### A survey of formation energy, minimum direct gap and mean nearest-neighbour distance in crystals that contain gallium

Calculations with PBEsol in VASP 6.6.1 supplied the formation energy, minimum direct gap and mean nearest-neighbour distance for the 18 crystals that contain gallium listed here.

| crystal | structure | formation energy (eV/atom) | minimum direct gap (eV) | mean nearest-neighbour distance (Å) |
|---|---|---|---|---|
| GaB2N3 | P3m1 | −0.7538 | 2.2 | 1.59 |
| VGaO4 | C2/m | −2.1941 | 2.3 | 1.78 |
| Al5Ga2N7 | R3m | −1.2434 | 3.0 | 1.90 |
| GaAlN2 | P-6m2 | −0.8738 | 1.9 | 1.91 |
| ScGaN2 | R3m | −1.0915 | 2.3 | 1.99 |
| GaB2P3 | I-4m2 | −0.2386 | 0.4 | 2.05 |
| LaGaO3 | R-3c | −2.8112 | 3.8 | 2.06 |
| ScGaAsN | P3m1 | −0.8953 | 1.3 | 2.11 |
| ScAlGaInN4 | Imma | −0.7973 | 2.1 | 2.13 |
| GaB2Sb2As | Imm2 | 0.1798 | 1.1 | 2.21 |
| Ga5BAs6 | Pmm2 | −0.1976 | 0.5 | 2.32 |
| Sr6GaN5 | P6_3/mcm | −0.7092 | 0.2 | 2.34 |
| Y4GaN5 | R-3m | −1.4928 | 1.0 | 2.36 |
| AlGa5As3P3 | Cm | −0.3674 | 1.0 | 2.38 |
| AlGaIn2P4 | Pmm2 | −0.3270 | 1.3 | 2.42 |
| Al2Ga3Sb3As2 | Imm2 | −0.1825 | 0.3 | 2.52 |
| GaAgTe2 | I-42d | −0.2268 | 0.3 | 2.66 |
| BaSrGa4Te8 | C2 | −0.7252 | 0.6 | 2.76 |

Among these crystals, GaB2Sb2As has the highest formation energy, at 0.1798 eV/atom, and LaGaO3 the lowest, at −2.8112 eV/atom. As a rule, though not without exceptions, the formation energy falls as the minimum direct gap rises.

One departure from the rule concerns GaB2Sb2As and Sr6GaN5. Although GaB2Sb2As has the larger minimum direct gap (1.1 eV, compared with 0.2 eV), its formation energy of 0.1798 eV/atom is higher than the −0.7092 eV/atom of Sr6GaN5. A further departure from the trend concerns GaB2N3 and Y4GaN5. Although the minimum direct gap of GaB2N3 is larger, at 2.2 eV compared with 1.0 eV, its formation energy is higher, with −0.7538 eV/atom against −1.4928 eV/atom for Y4GaN5. Those 5 crystals that contain arsenic average −0.2926 eV/atom in formation energy, while the remaining ones average −1.0373 eV/atom.